The table below contains 14 point defects in crystals that contain indium, together with their maximum shift of a host atom, defect formation energy and outward shift of the neighbours as calculated in MACE 0.3.16 with MACE-MPA-0.

```
crystal      crystal structure                                                                       defect  max. shift of a host atom (Å)  defect formation energy (eV)  mean outward shift of neighbours (Å)
ScInN2                    R-3m                                          In-on-Sc antisite, cell of 28 atoms                           0.05                         4.478                                 0.048
ScInCu2O4                P-3m1  Cu-on-In antisite, −1% biaxial strain in the (0001) plane, cell of 32 atoms                           0.05                         2.720                                -0.053
ScInTe2                    R3m                                                 In vacancy, cell of 27 atoms                           0.09                         0.090                                 0.004
Na3InO2                   Pmmm                          O vacancy (next to 2 In and 4 Na), cell of 23 atoms                           0.11                         1.878                                 0.080
Y2InCu                  P4/mmm                                          Cu-on-In antisite, cell of 32 atoms                           0.11                         0.404                                -0.111
GaIn3Cd2O8                R-3m                                          Ga-on-In antisite, cell of 28 atoms                           0.14                        -0.465                                -0.128
GaIn3Sb3P                 Pmm2                            Ga-on-Sb antisite (site 2 of 3), cell of 32 atoms                           0.18                         0.649                                -0.157
Sc2GaInO6                   R3                                          Ga-on-In antisite, cell of 40 atoms                           0.19                        -0.553                                -0.121
LaInPt4                  F-43m                                                 Pt vacancy, cell of 23 atoms                           0.21                         1.710                                -0.045
Al3InSb2P2                  Cm                            P-on-Sb antisite (next to 4 Al), cell of 32 atoms                           0.25                        -0.612                                -0.221
ScAlIn2N4                 C2/m                                          Al-on-In antisite, cell of 32 atoms                           0.39                        -2.697                                -0.155
In6Sb5As                 P-4m2                                   In vacancy (site 1 of 3), cell of 23 atoms                           0.48                         1.999                                -0.379
Ga2InSbP2                 P3m1                                                 Sb vacancy, cell of 23 atoms                           0.60                        -0.030                                -0.336
Al2GaIn2As5                R3m                         As vacancy (next to 3 Al and 1 In), cell of 29 atoms                           1.00                         2.861                                -0.352
```

For the 3 crystals that contain aluminium, the maximum shift of a host atom averages 0.55 Å. The other crystals average 0.20 Å. The maximum shift of a host atom broadly runs against the outward shift of the neighbours: where the outward shift of the neighbours is larger, the maximum shift of a host atom is mostly smaller. One exception concerns the O vacancy in Na3InO2 and the Cu-on-In antisite in ScInCu2O4. The outward shift of the neighbours is larger for the O vacancy in Na3InO2 (0.080 Å) than for the Cu-on-In antisite in ScInCu2O4 (-0.053 Å), while the maximum shift of a host atom of the O vacancy in Na3InO2, at 0.11 Å, is larger than that of the Cu-on-In antisite in ScInCu2O4, at 0.05 Å. The defect energies are for neutral defects, with atoms exchanged with the pure elements.